Selected crystals that contain strontium and their calculated Debye temperature, band gap and longitudinal speed of sound

This table gives calculated values of the Debye temperature, band gap and longitudinal speed of sound for 13 crystals that contain strontium. The calculations used PBE and were carried out in Quantum ESPRESSO 7.5.

| crystal | elastic Debye temperature (K) | band gap (eV) | longitudinal speed of sound (km/s) |
|---|---|---|---|
| SrCa2SbN (P4/mmm) | 372 | 0.238 | 5.268 |
| Sr3Ca5 (I4/mmm) | 172 | 0.000 | 3.418 |
| CsSrF3 (cubic perovskite) | 259 | 6.281 | 3.996 |
| SrTi2PbO6 (Pmm2) | 357 | 2.258 | 4.377 |
| Sr6SnPbO2 (Fm-3m) | 278 | 0.000 | 4.122 |
| Sr6BiSbN2 (Fm-3m) | 288 | 0.296 | 4.269 |
| SrZrO3 (cubic perovskite) | 563 | 3.326 | 7.260 |
| SrTe2 (Pa-3) | 114 | 1.647 | 2.689 |
| CsRbSr2Cl6 (Amm2) | 164 | 5.203 | 3.042 |
| Sr2CaMoO6 (Fm-3m) | 359 | 2.064 | 5.790 |
| BaSrF4 (P4/mmm) | 307 | 6.448 | 4.589 |
| Sr6BiAsN2 (Fm-3m) | 297 | 0.392 | 4.364 |
| Sr6BiPN2 (Fm-3m) | 306 | 0.447 | 4.486 |

As a rule, though with some deviations, the crystals whose Debye temperature is higher are also those whose longitudinal speed of sound is higher. One deviation concerns SrCa2SbN and Sr2CaMoO6. The Debye temperature is higher for SrCa2SbN, at 372 K against 359 K, but the longitudinal speed of sound of SrCa2SbN, 5.268 km/s, is lower than that of Sr2CaMoO6, 5.790 km/s. Of all the entries, SrZrO3 shows the highest longitudinal speed of sound (7.260 km/s), while SrTe2 shows the lowest longitudinal speed of sound (2.689 km/s). Among the crystals in the table, 4 contain oxygen. Their mean longitudinal speed of sound is 5.387 km/s, compared with 4.013 km/s for the remainder. The series Sr6BiPN2 4.486 km/s, Sr6BiAsN2 4.364 km/s, Sr6BiSbN2 4.269 km/s, in which one element is exchanged for heavier members of its group, shows a longitudinal speed of sound that decreases at each step. Computations of this nature leave open whether every one of these crystals can be produced, and a number of them remain theoretical.